# Table of band gap, electron affinity and ionisation energy for films with (010) faces

This table gives calculated band gap, electron affinity and ionisation energy for 10 films with (010) faces. The method is HSE06, and the calculations were done in VASP 6.6.1. Relaxation of the structures was done earlier, using r2SCAN.

```
crystal        crystal structure              film  band gap (eV)  electron affinity (eV)  ionisation energy (eV)
V2O5(010)                   Pmmn            11.7 Å            2.6                   5.047                     7.6
Si5Sn(010)                  Imm2  11.9 Å, H-capped            1.2                   3.406                     4.6
NbVO5(010)                    Cm             7.4 Å            3.4                   4.660                     8.0
ScAlN2(010)               Pna2_1             6.8 Å            3.5                   1.746                     5.3
YScInN3(010)                Imm2             7.1 Å            2.3                   2.070                     4.4
ZrGeO4(010)               P2_1/c             4.7 Å            4.6                   4.034                     8.6
Mg2TaN3(010)                C2/m             9.2 Å            1.5                   3.593                     5.1
Sn2Te5(010)                 C2/m             6.4 Å            0.3                   4.368                     4.6
Mg5ZnO6(010)                Cmmm            12.7 Å            3.9                   1.545                     5.5
GaIn2Sb3(010)               Imm2            20.3 Å            0.8                   3.970                     4.8
```

In most pairs of crystals, the one with the higher ionisation energy also has the larger band gap. Not every crystal fits. GaIn2Sb3(010) has the higher ionisation energy (4.8 eV, against 4.4 eV for YScInN3(010)) but the smaller band gap (0.8 eV, against 2.3 eV).